This table holds calculated values of the density, band gap and volume per atom for 13 crystals that contain scandium, obtained with r2SCAN in the unnamed plane-wave code.

| crystal | structure | density (g/cm³) | band gap (eV) | volume per atom (Å³) |
|---|---|---|---|---|
| LiSc | P4/nmm | 1.9 | 0.00 | 23.178 |
| LiScO2 | P4_12_12 | 2.7 | 4.87 | 12.853 |
| Sc2C | Fd-3m | 3.2 | 0.00 | 17.670 |
| ScTi5 | P-62m | 4.3 | 0.00 | 18.287 |
| Sc2Sn2O7 | C2/m | 4.6 | 3.54 | 14.384 |
| LaYSc8Ga2N12 | C2/m | 5.1 | 0.31 | 12.126 |
| YScCu2 | P4/mmm | 5.7 | 0.00 | 18.873 |
| Y2Sc3AlIn2N8 | Pmm2 | 5.8 | 1.32 | 12.182 |
| YSc7In4N12 | I4mm | 5.9 | 0.77 | 12.117 |
| ScGeBiTe4 | Cmme | 6.3 | 0.00 | 31.739 |
| LaScGa2O6 | I-42m | 6.3 | 3.61 | 10.971 |
| ScGaInN3 | C2/c | 6.7 | 2.12 | 11.215 |
| ThSc | P4/mmm | 8.1 | 0.00 | 28.537 |

The band gap and the volume per atom largely run against each other: a larger band gap usually comes with a smaller volume per atom. An exception is LiScO2: its band gap of 4.87 eV is larger than that of YSc7In4N12 (0.77 eV), while its volume per atom of 12.853 Å³ is larger than that of YSc7In4N12 (12.117 Å³). Some of these crystals exist only on paper, and calculations of this kind do not show which of them can be made.